For 7 films with (11-20) faces, the table gives the surface energy and mean nearest-neighbour distance as calculated with PET-OMat-S+D3(BJ) in UPET.

| crystal | crystal structure | film | surface energy (J/m²) | mean nearest-neighbour distance (Å) |
|---|---|---|---|---|
| ZnCd3Te2Se2(11-20) | P3m1 | 11.1 Å | 0.3 | 2.6243 |
| CdS(11-20) | wurtzite | 4.2 Å | 0.5 | 2.4804 |
| In4SbAs3(11-20) | P3m1 | 6.7 Å | 0.6 | 2.6747 |
| Ga2BAs3(11-20) | P3m1 | 3.9 Å | 0.6 | 2.2120 |
| ZnS(11-20) | wurtzite | 5.8 Å | 0.7 | 2.2830 |
| MgZnO2(11-20) | R3m | 8.1 Å | 1.5 | 1.9299 |
| ZrRuN2(11-20) | R-3m | 10.0 Å | 3.2 | 2.1300 |

The data show a broad trend in which the surface energy is lower where the mean nearest-neighbour distance is larger. Compared with CdS(11-20), In4SbAs3(11-20) has a larger mean nearest-neighbour distance (2.6747 Å against 2.4804 Å) but a higher surface energy (0.6 J/m² against 0.5 J/m²), contrary to the trend. In4SbAs3(11-20) has the largest mean nearest-neighbour distance in the table (2.6747 Å), and MgZnO2(11-20) has the smallest mean nearest-neighbour distance (1.9299 Å).